For 8 crystals that contain nickel, we calculated the maximum atomic spin moments using SCAN+rVV10 as implemented in VASP 6.6.1, and the results are collected here. The crystal structures were relaxed beforehand with r2SCAN. The mean atomic mass is set by the formula, not by the calculations.

| crystal | max. spin moment of an atom (μB) | mean atomic mass (u) |
|---|---|---|
| NiCuO2 (R-3m) | 1.15 | 38.6 |
| AlNi2Cu3O6 (C2/m) | 1.19 | 35.9 |
| Fe3Ni4Ir2 (Fmm2) | 3.08 | 87.4 |
| Al2Ni5Pt (I4/mmm) | 0.45 | 67.8 |
| Ba6Ni5O15 (R32) | 1.65 | 52.2 |
| Al2Ni5Pd (I4/mmm) | 0.39 | 56.7 |
| Ni4Ir5 (I4/mmm) | 0.74 | 132.9 |
| Sr3Ni2O5 (Immm) | 0.01 | 46.0 |

Fe3Ni4Ir2 shows the largest maximum atomic spin moment in the table, at 3.08 μB, while Sr3Ni2O5 shows the smallest, at 0.01 μB. No clear trend links the maximum atomic spin moment to the mean atomic mass within this table.